**Results for crystals that contain indium: longitudinal speeds of sound**

The following table holds longitudinal speeds of sound of 9 crystals that contain indium, as computed with PBE+D3(BJ) in CP2K. Unlike the other columns, the mean atomic mass is read off the formula rather than computed.

| crystal | structure | longitudinal speed of sound (km/s) | mean atomic mass (u) |
|---|---|---|---|
| LiInTe2 | I-42d | 3.1 | 94.24 |
| Ca2LiIn | Heusler | 4.4 | 50.48 |
| InAlN2 | P-4m2 | 7.0 | 42.45 |
| InBAs2 | P-4m2 | 4.8 | 68.87 |
| InTlTe5 | I-4 | 2.5 | 136.74 |
| InSb | wurtzite | 3.5 | 118.29 |
| InAlSb2 | P-4m2 | 4.0 | 96.33 |
| AlInAs2 | P-4m2 | 4.7 | 72.91 |
| AlInS3 | P6_3/mmc | 5.8 | 47.60 |

For the longitudinal speed of sound, InAlN2 leads the table with 7.0 km/s, and InTlTe5 comes last with 2.5 km/s. We see a general tendency for a higher mean atomic mass to go with a lower longitudinal speed of sound. InBAs2 and Ca2LiIn do not fit the tendency. With the higher mean atomic mass (68.87 u against 50.48 u), InBAs2 still has the higher longitudinal speed of sound (4.8 km/s against 4.4 km/s).